The table below lists degree of spin polarisation near the Fermi level and net spin moment per atom for 14 crystals that contain cobalt. All values are calculated, using r2SCAN+rVV10 in VASP 6.6.1. All crystal structures come from an earlier relaxation with PBEsol.

```
crystal     structure  degree of spin polarisation (%)  net moment per atom (μB)
Fe5Co4Ni       P4/mmm                               60                      2.28
FeCo             P3m1                               65                      2.22
GdCoNi4          Cmmm                               53                      1.71
Co4N            Pm-3m                               79                      1.33
Co3PtRh           R3m                               56                      1.33
Co2NiPt        P4/mmm                               60                      1.27
CoRh             P3m1                               35                      1.25
FeCo2Ni4Pt      P-4m2                               60                      1.24
FeCo2Ni4Pd      P-4m2                               63                      1.22
MnCdCoSi         P4mm                               16                      0.69
Co2Cu2Ru       I4/mmm                               32                      0.67
Co3Cu3Sn2        Pmm2                               44                      0.54
CoAgPdSn           Pm                               27                      0.44
Zn2CoAu        P4/mmm                               34                      0.28
```

- Degree of spin polarisation near the Fermi level and net spin moment per atom tend to go together. Where the degree of spin polarisation near the Fermi level is higher, the net spin moment per atom is usually larger too.
- The trend breaks for FeCo2Ni4Pd and GdCoNi4. Their degrees of spin polarisation near the Fermi level are 63 % and 53 %, their net spin moments per atom 1.22 μB and 1.71 μB. So FeCo2Ni4Pd has the higher degree of spin polarisation near the Fermi level but a smaller net spin moment per atom.
- Another case is Co4N against Fe5Co4Ni. With 79 % against 60 %, Co4N has the higher degree of spin polarisation near the Fermi level. Even so, its net spin moment per atom is smaller: 1.33 μB for Co4N and 2.28 μB for Fe5Co4Ni.
- For net spin moment per atom, Fe5Co4Ni is at the top with 2.28 μB. Zn2CoAu is at the bottom with 0.28 μB.
- The mean net spin moment per atom is 1.74 μB for the 4 crystals that contain iron. For all others it is 0.95 μB.